This table holds 15 crystals of space group P3m1. Each row gives the minimum optical phonon frequency and heat capacity at 300 K, calculated with PET-OMAD-S in UPET 0.3.1.

```
crystal	min. optical phonon at Γ (cm⁻¹)	isobaric heat capacity at 300 K (J/(K·mol of atoms))
Ga2BSb3	38.93	22.82
ZnCdTe2	33.31	24.30
ZnCdSe2	41.15	24.02
Zn2CdTeSe2	33.13	24.05
TiAlCu	100.98	23.83
YScGaN3	93.83	20.44
SrGaGeH	112.60	19.97
ScGaN2	142.61	18.52
Sc2InN3	81.13	19.09
ScCuS2	111.84	23.07
MgZnSe2	47.32	23.41
AlGa2SbP2	52.72	22.35
AlGa2As3	52.66	23.02
AlGa2Sb3	40.67	23.56
Al2GaSb2P	41.47	22.67
```

As a rule, a higher minimum optical phonon frequency comes with a lower heat capacity at 300 K. The rule is a tendency, not a law. An exception is TiAlCu against Al2GaSb2P. Its minimum optical phonon frequency is higher (100.98 cm⁻¹ against 41.47 cm⁻¹), yet its heat capacity at 300 K is higher (23.83 J/(K·mol of atoms) against 22.67 J/(K·mol of atoms)). Group the crystals. Those that contain nitrogen (3 of them) average 19.35 J/(K·mol of atoms) in heat capacity at 300 K. The remaining ones average 23.09 J/(K·mol of atoms). The heat capacity at 300 K of ZnCdTe2 is 24.30 J/(K·mol of atoms). This is the highest value here. The lowest value belongs to ScGaN2, at 18.52 J/(K·mol of atoms).